With TPSS in VASP 6.6.1, the band gaps were calculated for 8 crystals that contain magnesium, and the table collects the results. The crystal structures had been relaxed beforehand with PBEsol. Only the mean atomic mass is taken directly from the formula.

| crystal | mean atomic mass (u) | band gap (eV) |
|---|---|---|
| Mg2HfTiO6 (P4/mmm) | 37.1 | 1.24 |
| Mg2Cu3O5 (I-4m2) | 31.9 | 0.00 |
| Mg3Zn2O5 (I4/mmm) | 28.4 | 2.17 |
| Mg2CdCu3As4 (P-42m) | 65.1 | 0.00 |
| Mg2SiO4 (Pbam) | 20.1 | 4.75 |
| MgPd3 (Cu3Au type) | 85.9 | 0.00 |
| Mg2SiO4 (P-3m1) | 20.1 | 4.94 |
| MgZn3SeS3 (Cm) | 49.4 | 2.22 |

Where the mean atomic mass is higher, the band gap is mostly smaller. An exception is MgZn3SeS3: its mean atomic mass is higher than that of Mg2Cu3O5 (49.4 u against 31.9 u), yet its band gap is larger (2.22 eV against 0.00 eV). Among the crystals, 5 contain oxygen. Their mean band gap is 2.62 eV, that of the others 0.74 eV.